Calculated density of states near the Fermi level and maximum atomic spin moment for crystals that contain iodine

The table below lists the density of states near the Fermi level and maximum atomic spin moment of 7 crystals that contain iodine, calculated with PBEsol in SIESTA 5.4.2. We did not relax the structures again. They had been relaxed earlier with PBE. Unlike the other columns, the mean atomic mass followed directly from the formula.

```
crystal     structure  DOS within 0.2 eV of the Fermi level (states/eV per atom)  mean atomic mass (u)  max. spin moment of an atom (μB)
Cs2MnPtI6       P-3m1                                                      0.419                 127.7                              4.52
Cs2MnCuI6       P-3m1                                                      0.540                 114.6                              4.31
Cs2MnCoI6       P-3m1                                                      0.695                 114.1                              4.49
Ba2CuI2Cl4     I4/mmm                                                      0.363                  81.5                              0.00
CrHI         P6_3/mmc                                                      0.248                  60.0                              3.77
VHI          P6_3/mmc                                                      1.244                  59.6                              2.77
TiHI         P6_3/mmc                                                      0.959                  58.6                              1.75
```

Cs2MnPtI6 came out with the largest maximum atomic spin moment, 4.52 μB, while Ba2CuI2Cl4 had the smallest maximum atomic spin moment, 0.00 μB. As a tendency, a larger maximum atomic spin moment went with a higher mean atomic mass in this table. Comparing VHI with Ba2CuI2Cl4 gave an exception. VHI had a larger maximum atomic spin moment, 2.77 μB against 0.00 μB, and still a mean atomic mass that was lower, 59.6 u against 81.5 u. For the 3 crystals that contain caesium, the mean maximum atomic spin moment came to 4.44 μB, compared with 2.07 μB for the others.